# Ionisation energy and effective hole mass computed for single layers

The table below lists the ionisation energy and effective hole mass of 8 single layers, calculated with PBEsol in Quantum ESPRESSO.

| crystal | ionisation energy (eV) | hole mass (mₑ) |
|---|---|---|
| Ge4TeSe3 | 4.236 | 0.1 |
| MoTeSe | 5.016 | 0.7 |
| HfSeS | 5.777 | 0.2 |
| ZrSeS | 5.837 | 0.2 |
| BN | 5.893 | 0.6 |
| MgI2 | 6.388 | 0.6 |
| HfO2 | 7.950 | 1.6 |
| CaCl2 | 8.171 | 3.1 |

- Of all entries, CaCl2 shows the highest ionisation energy, 8.171 eV, and Ge4TeSe3 the lowest, 4.236 eV.
- The data suggest that the effective hole mass is generally larger in crystals whose ionisation energy is higher.
- An exception is ZrSeS: its ionisation energy (5.837 eV) is higher than that of MoTeSe (5.016 eV), yet its effective hole mass (0.2 mₑ) is smaller than that of MoTeSe (0.7 mₑ).
- Averaged over the 4 crystals that contain selenium, the ionisation energy is 5.216 eV, and over the others 7.101 eV.